# Calculated minimum optical phonon frequency, density, maximum zone-centre phonon frequency without LO shift and density of states near the Fermi level of crystals of space group P4/nmm

Below are the minimum optical phonon frequency, density, maximum zone-centre phonon frequency without LO shift and density of states near the Fermi level of 6 crystals of space group P4/nmm. All values come from r2SCAN calculations run in GPAW.

```
crystal  min. optical phonon at Γ (cm⁻¹)  density (g/cm³)  max. phonon at Γ, no LO shift (cm⁻¹)  DOS within 0.2 eV of the Fermi level (states/eV per atom)
TiCu                              181.82              6.5                                311.83                                                       0.58
ZrAg                              126.42              8.3                                210.76                                                       0.54
NaTiAs                            123.68              3.8                                300.52                                                       0.77
TiAl                              115.73              3.8                                292.80                                                       0.93
CuW                                81.48             14.6                                224.69                                                       0.49
TiGa                               37.75              6.0                                226.83                                                       0.90
```

Where the density is higher, the density of states near the Fermi level is mostly lower. TiGa and NaTiAs go against this tendency. The density of TiGa is higher (6.0 g/cm³ against 3.8 g/cm³), yet its density of states near the Fermi level is higher: 0.90 states/eV per atom against 0.77 states/eV per atom.